# Calculated band gap, mean nearest-neighbour distance and density of crystals that contain tellurium

Below are 8 crystals that contain tellurium. Their band gap, mean nearest-neighbour distance and density come from LDA calculations run in GPAW 26.7.0.

<table>
<tr><th>crystal</th><th>structure</th><th>band gap (eV)</th><th>mean nearest-neighbour distance (Å)</th><th>density (g/cm³)</th></tr>
<tr><td>Hg8Te2Se3S3</td><td>P3m1</td><td>0.00</td><td>2.59</td><td>8.138</td></tr>
<tr><td>ZrWTeSe3</td><td>P3m1</td><td>0.00</td><td>2.62</td><td>8.027</td></tr>
<tr><td>Hg4TeS3</td><td>P-43m</td><td>0.00</td><td>2.57</td><td>7.982</td></tr>
<tr><td>InCuTe2</td><td>P4/mmm</td><td>0.00</td><td>2.85</td><td>7.615</td></tr>
<tr><td>YBiTe3</td><td>R3m</td><td>0.67</td><td>3.00</td><td>7.085</td></tr>
<tr><td>BaAgTeF</td><td>P4/nmm</td><td>1.53</td><td>2.72</td><td>7.076</td></tr>
<tr><td>MoTeS</td><td>R3m</td><td>0.35</td><td>2.49</td><td>7.076</td></tr>
<tr><td>Ge5Te4S</td><td>Cm</td><td>0.41</td><td>2.70</td><td>6.262</td></tr>
</table>

In most cases a crystal whose density is higher than another's has a band gap that is smaller. YBiTe3 and MoTeS go the other way. Although the density of YBiTe3 is higher (7.085 g/cm³ versus 7.076 g/cm³), its band gap of 0.67 eV is larger than the 0.35 eV found for MoTeS. With a density of 7.085 g/cm³ for YBiTe3 and 7.076 g/cm³ for BaAgTeF, the two are close in density. Their band gaps, 0.67 eV and 1.53 eV, are not. Whether every crystal listed here can actually be made is not something these calculations tell us. Some are known only on paper.